**Point defects in crystals that contain sulfur: distance to the site's neighbours, maximum gap near the Fermi level and change in volume per atom**

This table holds calculated values of distance to the site's neighbours, maximum gap near the Fermi level and change in volume per atom for 10 point defects in crystals that contain sulfur. The calculations used GFN1-xTB and were run in tblite 0.8.0.

```
crystal,crystal structure,defect,mean distance to neighbours (Å),max. gap near the Fermi level (eV),change in volume (%)
TiS2,I4_1/amd,"Zr-doped, cell of 24 atoms",2.4802,0.3,2.10
MoSeS,R3m,"11.1% Cl, −3% biaxial strain in the (0001) plane",2.6370,0.8,1.41
WSeS,P-6m2,"P-doped, cell of 36 atoms",2.4607,0.3,-0.69
MoS2,P6_3/mmc,"As-doped, +1.5% biaxial strain in the (0001) plane, cell of 24 atoms",2.6222,0.9,-0.77
W2Se3S,Cm,8.33% Nb,2.4987,1.1,-1.35
WMoSe2S2,P-6m2,"N-doped, cell of 24 atoms",2.0072,0.3,-1.44
WMo3S8,Pmm2,"Ta-doped, cell of 24 atoms",2.4383,1.3,-1.60
W4SeS7,Cm,"P-doped, cell of 24 atoms",2.4572,1.0,-1.72
W2SeS3,P3m1,12.5% V,2.3799,0.6,-1.92
WS2,R3m,14.3% V,2.3659,0.9,-2.44
```

No crystal in the table exceeds the change in volume per atom of Zr-doped TiS2, and none falls below that of WS2 with 14.3% V. The change in volume per atom and the distance to the site's neighbours tend to move together. Where the change in volume per atom is larger, the distance to the site's neighbours is mostly larger too.

Compare Zr-doped TiS2 and As-doped MoS2: the change in volume per atom is 2.10 % for Zr-doped TiS2 and −0.77 % for As-doped MoS2, while the distance to the site's neighbours is 2.4802 Å and 2.6222 Å. Against the tendency, the distance to the site's neighbours of Zr-doped TiS2 is smaller. The mean change in volume per atom is −1.59 % for the 7 crystals that contain tungsten and 0.91 % for the remaining ones.